Calculations with MACE-MPA-0 in MACE have now been completed for 15 crystals of space group P-62m that contain arsenic, and the table presents the resulting lattice parameters a. The column for mean atomic mass requires no calculation, since it is determined by the formula.

| crystal | a (Å) | mean atomic mass (u) |
|---|---|---|
| TaAs | 6.5487 | 127.9 |
| FeReAs | 5.9666 | 105.7 |
| Hf3As2S3 | 7.1018 | 97.7 |
| ZrRuAs | 6.6277 | 89.1 |
| Co2NiIrAs2 | 6.2862 | 86.4 |
| NiPdAs | 6.9397 | 80.0 |
| FePdAs | 7.1442 | 79.1 |
| CoRhAs | 6.3638 | 78.9 |
| MnRuAs | 6.4646 | 77.0 |
| Mn3Co3Sb2As | 6.4075 | 73.3 |
| Al6Sb5As | 6.9333 | 70.5 |
| MnCoAs | 6.1189 | 62.9 |
| CrNiAs | 6.1474 | 61.9 |
| NaSrAs | 7.8663 | 61.8 |
| Li18SbAs5 | 7.6745 | 25.9 |

The values of lattice parameter a are bounded by those of NaSrAs and FeReAs, at 7.8663 Å and 5.9666 Å respectively. Within this set of crystals, the mean atomic mass gives no reliable indication of the lattice parameter a. For CrNiAs and NaSrAs, the mean atomic masses agree closely, at 61.9 u and 61.8 u, whereas the lattice parameters a, 6.1474 Å and 7.8663 Å, are clearly distinct. Averaged over the 4 crystals that contain cobalt, the lattice parameter a is 6.2941 Å. For the remaining crystals the mean is 6.8559 Å.